## Computed effective hole mass and effective electron mass of crystals of three elements

Here you will find calculated values of the effective hole mass and effective electron mass for 6 crystals of three elements. The calculations were done with revPBE+D3(BJ) in GPAW 26.7.0. Structural relaxation was done beforehand with PBEsol, and the values here were calculated on those structures. The mean atomic mass in the table is not a result of the calculations. It follows directly from the chemical formula.

| crystal | hole mass (mₑ) | mean atomic mass (u) | electron mass (mₑ) |
|---|---|---|---|
| Al3InO6 (R3) | 2.12 | 29.2 | 0.37 |
| AlInO3 (R3c) | 2.68 | 38.0 | 0.29 |
| Si2GeN4 (P2_1/m) | 1.13 | 26.4 | 0.44 |
| Mg2Zn3O5 (Imm2) | 1.16 | 32.5 | 0.30 |
| ZnSiO3 (Pnma) | 2.02 | 28.3 | 0.30 |
| Si3GeO8 (C2/m) | 1.25 | 23.7 | 0.44 |

- For the 3 crystals in the table that contain silicon, the effective electron mass averages 0.39 mₑ, while the remaining crystals average 0.32 mₑ.
- Looking at the effective electron mass and the mean atomic mass side by side, one tends to fall as the other rises.
- Compare Al3InO6 with ZnSiO3. Although Al3InO6 has the larger effective electron mass (0.37 mₑ, against 0.30 mₑ for ZnSiO3), its mean atomic mass of 29.2 u is higher than the 28.3 u of ZnSiO3.